## Table of density and net spin moment per atom for crystals of space group R-3m

The table lists the density and net spin moment per atom of 7 crystals of space group R-3m, as calculated with PBEsol in Quantum ESPRESSO.

| crystal | density (g/cm³) | net moment per atom (μB) |
|---|---|---|
| Zr2FeNi3 | 8.51 | 0.17 |
| Na2NbMn3O8 | 4.36 | 0.84 |
| CoCu2Ag | 9.71 | 0.41 |
| CoO | 7.11 | 0.00 |
| Co3Rh | 10.12 | 1.45 |
| Fe2SeO | 6.95 | 1.59 |
| TaCrC2 | 10.94 | 0.40 |

In these data, the density gives no clear indication of the net spin moment per atom.